All values below are calculated results, not measurements: effective hole mass and minimum direct gap of 12 crystals that contain phosphorus, obtained with LAK using VASP 6.6.1. All calculations use structures relaxed previously with PBEsol.

| crystal | structure | hole mass (mₑ) | minimum direct gap (eV) |
|---|---|---|---|
| Ga5SbAs2P2 | R3m | 0.20 | 0.30 |
| Al6SbAsP4 | Pm | 0.33 | 1.22 |
| BaPCl | Cc | 1.24 | 1.26 |
| Al5SbAs2P2 | R3m | 0.30 | 1.32 |
| GaIn3P4 | R3m | 0.25 | 1.38 |
| Al4SbAs2P | Pm | 0.37 | 1.42 |
| Al3Sb2P | I-4m2 | 0.25 | 1.44 |
| Ga3As2P | P6_3mc | 0.22 | 1.54 |
| AlIn4P5 | R3m | 0.28 | 2.00 |
| LiAg2PS4 | I-42m | 1.06 | 2.28 |
| Al3As2P | Imm2 | 0.32 | 2.30 |
| NaAg2PS4 | I-42m | 0.75 | 2.74 |

Minimum direct gap and effective hole mass show no clear relation in this table. Effective hole mass ranges from 0.20 mₑ for Ga5SbAs2P2 to 1.24 mₑ for BaPCl. The minimum direct gap of LiAg2PS4 (2.28 eV) is close to that of Al3As2P (2.30 eV). Their effective hole mass values, 1.06 mₑ and 0.32 mₑ, are not.